# Crystals of space group F-43m compared by elastic constant C11 and elastic constant C44

The table lists elastic constant C11 and elastic constant C44 for 8 crystals of space group F-43m, all calculated at the PET-OMat-S level with UPET.

```
crystal   C11 (GPa)  C44 (GPa)
Li2InTl          11       10.1
Cu2AuSn          79       10.3
CaTiCuH6         88       25.7
SrTiCuH6         73       30.1
BaTiCuH6         52       32.2
ZrTiIrMo        319       62.9
MnInNiPt        119       63.3
MnGaNiPt        123       78.4
```

A higher elastic constant C11 tends to come with a higher elastic constant C44 in this set. Compare Cu2AuSn with BaTiCuH6. The elastic constant C11 of Cu2AuSn is 79 GPa, that of BaTiCuH6 52 GPa, and yet the elastic constant C44 of Cu2AuSn (10.3 GPa) is lower than that of BaTiCuH6 (32.2 GPa). The elastic constant C11 drops steadily down the group in CaTiCuH6 88 GPa, SrTiCuH6 73 GPa, BaTiCuH6 52 GPa. Of all entries, ZrTiIrMo has the highest elastic constant C11 (319 GPa) and Li2InTl the lowest (11 GPa).